## The mean nearest-neighbour distance, ionisation energy, surface energy and minimum direct gap of films that contain caesium

Calculated mean nearest-neighbour distance, ionisation energy, surface energy and minimum direct gap are given for 7 films that contain caesium. The calculations were done with PBE in GPAW.

```
crystal         crystal structure    film  mean nearest-neighbour distance (Å)  ionisation energy (eV)  surface energy (J/m²)  minimum direct gap (eV)
Cs2PbCl6(111)               Fm-3m  12.5 Å                                 2.83                    6.95                   0.05                      1.6
CsLiBr2(100)               P4/nmm  15.7 Å                                 2.82                    5.95                   0.14                      4.3
Cs2TeCl6(111)               Fm-3m   6.2 Å                                 2.81                    6.13                   0.05                      3.0
CsGaS2(001)                  C2/c  16.6 Å                                 2.63                    5.25                   0.36                      2.7
CsRbGa2S4(100)                 C2  17.7 Å                                 2.60                    5.05                   0.16                      2.6
CsAlBr4(001)                 Pnma  10.3 Å                                 2.58                    6.96                   0.03                      4.3
Cs2PdC2(11-20)              P-3m1   8.6 Å                                 2.17                    2.40                   0.27                      1.3
```

The ionisation energy ranges from 2.40 eV for Cs2PdC2(11-20) to 6.96 eV for CsAlBr4(001). When the crystals are compared, a higher ionisation energy is usually matched by a lower surface energy. One exception is CsGaS2(001) compared with CsRbGa2S4(100): CsGaS2(001) has the higher ionisation energy of the two (5.25 eV against 5.05 eV), yet its surface energy is higher (0.36 J/m² against 0.16 J/m²).